For 9 crystals that contain fluorine we collect here the mean nearest-neighbour distance, Poisson's ratio and maximum zone-centre phonon frequency without LO shift, obtained from calculations with r2SCAN in VASP. It should be kept in mind that the mean atomic mass follows from the formula alone and is not a computed result.

| crystal | mean atomic mass (u) | mean nearest-neighbour distance (Å) | Poisson's ratio | max. phonon at Γ, no LO shift (cm⁻¹) |
|---|---|---|---|---|
| MgF2 (rutile) | 20.77 | 1.9722 | 0.28 | 525.72 |
| KF (rock salt) | 29.05 | 2.6582 | 0.28 | 198.08 |
| KCaF3 (cubic perovskite) | 27.23 | 2.3934 | 0.28 | 455.23 |
| CaF2 (fluorite) | 26.02 | 2.3605 | 0.29 | 327.12 |
| BaGeF6 (R-3m) | 40.49 | 1.9304 | 0.30 | 626.82 |
| KNiF3 (cubic perovskite) | 30.96 | 2.1700 | 0.30 | 444.33 |
| CsCdF3 (cubic perovskite) | 60.46 | 2.4296 | 0.31 | 385.63 |
| NiF2 (rutile) | 32.23 | 1.9886 | 0.35 | 533.46 |
| CdF2 (fluorite) | 50.14 | 2.3398 | 0.36 | 318.88 |

The mean atomic mass and the Poisson's ratio broadly go together: where the mean atomic mass is higher, the Poisson's ratio is usually higher as well. Compare KF with CaF2. Although KF has the higher mean atomic mass (29.05 u versus 26.02 u), its Poisson's ratio of 0.28 is lower than that of CaF2, which is 0.29. If we separate out the 3 crystals that contain potassium, their mean Poisson's ratio comes to 0.29, while the rest average 0.32.